## Table of density and mean nearest-neighbour distance for crystals of space group P2

Below are the density and mean nearest-neighbour distance of 11 crystals of space group P2. They were calculated with PET-OMat-S. The program was UPET. The mean atomic mass is not a result of the calculations. It follows from the formula of each crystal.

| crystal | mean atomic mass (u) | density (g/cm³) | mean nearest-neighbour distance (Å) |
|---|---|---|---|
| ZrTi2GeO8 | 32 | 4.374 | 1.9412 |
| ZnCdMo2O8 | 41 | 5.621 | 1.8853 |
| HfSiO4 | 45 | 4.388 | 1.7162 |
| LaYNb2O8 | 45 | 5.603 | 2.0076 |
| TiSiGe | 50 | 5.424 | 2.5935 |
| Cu4SeSO2 | 50 | 5.581 | 2.0618 |
| Ti4TaSiGe6 | 70 | 7.170 | 2.6541 |
| TaCu2AgTe2S2 | 92 | 5.878 | 2.4331 |
| TaVTe4Se4 | 106 | 6.851 | 2.7063 |
| Hg6TeSe3S2 | 136 | 7.897 | 2.5185 |
| SnBiSbTe4 | 137 | 6.279 | 2.9598 |

Among these crystals, the mean nearest-neighbour distance is largest for SnBiSbTe4 (2.9598 Å). It is smallest for HfSiO4 (1.7162 Å). Where the mean nearest-neighbour distance is larger, the mean atomic mass is usually higher too. Compare ZrTi2GeO8 with HfSiO4. The mean nearest-neighbour distance is larger for ZrTi2GeO8 (1.9412 Å against 1.7162 Å). The mean atomic mass is lower for ZrTi2GeO8 (32 u against 45 u). This runs against the tendency. Another counterexample involves TiSiGe and TaCu2AgTe2S2. Of the two, TiSiGe has the larger mean nearest-neighbour distance: 2.5935 Å, while TaCu2AgTe2S2 has 2.4331 Å. Still, TiSiGe has a mean atomic mass of 50 u, which is lower than the 92 u of TaCu2AgTe2S2.